For each of the 11 films that contain germanium below, the minimum direct gap and electron affinity were calculated with PBEsol, using VASP 6.6.1. These calculations start from structures that had already been relaxed with PBE.

| crystal | crystal structure | film | minimum direct gap (eV) | electron affinity (eV) |
|---|---|---|---|---|
| SiGeSn2(11-20) | P3m1 | 4.3 Å, H-capped | 2.521 | 3.18 |
| Ge2SnN4(010) | P2_1/m | 8.1 Å | 0.164 | 5.66 |
| SiGe(11-20) | wurtzite | 9.9 Å, H-capped | 1.624 | 3.33 |
| Si7Ge(010) | Cmm2 | 4.7 Å, H-capped | 1.760 | 4.08 |
| Ge2N2O(010) | Cmc2_1 | 5.8 Å | 1.396 | 5.06 |
| SiGe3Sn2(010) | Cm | 6.4 Å, H-capped | 1.446 | 3.57 |
| GeSnN2(010) | Ima2 | 3.9 Å | 1.094 | 4.11 |
| SiGeO4(010) | P2_12_12 | 9.4 Å | 3.015 | 4.45 |
| Si3Ge(11-20) | P3m1 | 11.7 Å, H-capped | 1.471 | 3.48 |
| GeSnO4(010) | Cmmm | 13.3 Å | 0.848 | 6.69 |
| GeSe2(110) | I-42d | 10.7 Å | 1.392 | 4.74 |

SiGeO4(010) has the largest minimum direct gap in the table, at 3.015 eV, while Ge2SnN4(010) has the smallest, at 0.164 eV. On the whole, the minimum direct gap tends to be smaller where the electron affinity is larger. The tendency does not hold for SiGeO4(010) and Si3Ge(11-20). Although SiGeO4(010) has a larger electron affinity (4.45 eV, against 3.48 eV for Si3Ge(11-20)), its minimum direct gap of 3.015 eV is larger than the 1.471 eV of Si3Ge(11-20). The same departure is seen for Ge2N2O(010) relative to GeSnN2(010), where Ge2N2O(010) has the larger electron affinity (5.06 eV against 4.11 eV) and yet a minimum direct gap that is larger (1.396 eV versus 1.094 eV). Splitting the table, the 6 crystals that contain silicon give a mean minimum direct gap of 1.973 eV, while the others give 0.979 eV.